Calculated shortest interatomic distance, c/a ratio and density for crystals of two elements

Below are shortest interatomic distance, c/a ratio and density for 8 crystals of two elements. The values come from PBEsol calculations run in the unnamed code.

| crystal | structure | shortest distance (Å) | c/a | density (g/cm³) |
|---|---|---|---|---|
| BeS | P6_422 | 2.144 | 2.262 | 2.6 |
| TiTe2 | CdI2 type | 2.712 | 1.721 | 7.1 |
| SiGe | wurtzite | 2.393 | 1.652 | 3.9 |
| TiS2 | CdI2 type | 2.384 | 1.619 | 3.7 |
| PbO | P4/nmm | 2.309 | 1.185 | 10.0 |
| Ga3Co | P4_2/mnm | 2.336 | 1.031 | 7.4 |
| Re3Pd | P6_3/mmc | 2.649 | 0.799 | 19.2 |
| Pd2Ge | P-62m | 2.470 | 0.511 | 10.7 |

As a rule, where the c/a ratio is larger, the density is lower. TiTe2 and TiS2 go against this. TiTe2 has the larger c/a ratio (1.721 against 1.619), yet its density is higher: 7.1 g/cm³ against 3.7 g/cm³. 2.262 for BeS is the largest c/a ratio listed. The smallest is 0.511, for Pd2Ge.